## Calculated outward shift of the neighbours, maximum atomic spin moment and defect formation energy of point defects in crystals that contain iron

For 14 point defects in crystals that contain iron, the table gives the outward shift of the neighbours, maximum atomic spin moment and defect formation energy as PBE calculations in the unnamed code yield them.

| crystal | crystal structure | defect | mean outward shift of neighbours (Å) | max. spin moment of an atom (μB) | defect formation energy (eV) |
|---|---|---|---|---|---|
| Ba2NbFeO6 | Amm2 | O vacancy (next to 1 Nb), cell of 29 atoms | 0.1 | 3.3 | 3.556 |
| Fe3CoB2 | Fmm2 | Co-on-Fe antisite (next to 4 B, 4 Co and 7 Fe), cell of 36 atoms | 0.0 | 2.0 | 0.078 |
| Fe3Ni2 | C2/m | Fe vacancy (next to 8 Fe and 4 Ni), cell of 29 atoms | 0.0 | 2.7 | 1.683 |
| Fe2Ni3 | R-3m | Ni vacancy (next to 12 Ni), cell of 34 atoms | 0.0 | 2.6 | 1.554 |
| MnFe7N2 | P4/mmm | Fe-on-N antisite, cell of 40 atoms | 0.2 | 3.6 | 4.296 |
| MnIn2FeO6 | P-6m2 | O vacancy (next to 3 Fe), cell of 29 atoms | 0.2 | 3.1 | 2.802 |
| BiFeO3 | R3c | Bi-on-Fe antisite, cell of 30 atoms | 0.2 | 3.5 | 2.063 |
| Fe3CoNi3Pt5 | P2/m | Pt-on-Ni antisite (next to 1 Co, 4 Fe and 7 Pt), cell of 24 atoms | 0.0 | 3.2 | 0.154 |
| MnFe2Co6Si3 | I4/mmm | Fe-on-Si antisite (site 1 of 2), cell of 24 atoms | 0.0 | 3.0 | 1.440 |
| FeNiB2 | Pmn2_1 | B vacancy (next to 2 B, 3 Fe and 4 Ni), cell of 31 atoms | 0.0 | 1.1 | 0.934 |
| FeNiPt | Cm | Pt-on-Fe antisite (next to 3 Fe, 6 Ni and 3 Pt), cell of 36 atoms | 0.0 | 3.0 | -0.093 |
| MnFeNi | I4mm | Mn vacancy, cell of 53 atoms | 0.0 | 2.9 | 1.412 |
| FeNi4 | I4/m | Fe-on-Ni antisite, cell of 30 atoms | 0.0 | 2.8 | -0.116 |
| Fe4Co | I4/m | Co vacancy, cell of 24 atoms | -0.1 | 2.6 | 2.211 |

The maximum atomic spin moment and the outward shift of the neighbours mostly rise together in this table. The Co vacancy in Fe4Co and the B vacancy in FeNiB2 run against this trend: the Co vacancy in Fe4Co has the larger maximum atomic spin moment (2.6 μB against 1.1 μB), yet its outward shift of the neighbours is smaller, -0.1 Å against 0.0 Å. Another pair runs against the tendency. Although the O vacancy in Ba2NbFeO6 shows the larger maximum atomic spin moment (3.3 μB, compared with 3.1 μB for the O vacancy in MnIn2FeO6), its outward shift of the neighbours of 0.1 Å is smaller than that of the O vacancy in MnIn2FeO6 (0.2 Å). At the top of the range in maximum atomic spin moment stands the Fe-on-N antisite in MnFe7N2 with 3.6 μB. At the bottom stands the B vacancy in FeNiB2 with 1.1 μB. Averaged over the 3 crystals that contain oxygen, the maximum atomic spin moment comes to 3.3 μB, compared with 2.7 μB for the rest. All defects here are neutral. Their energies assume that atoms are exchanged with the pure elements.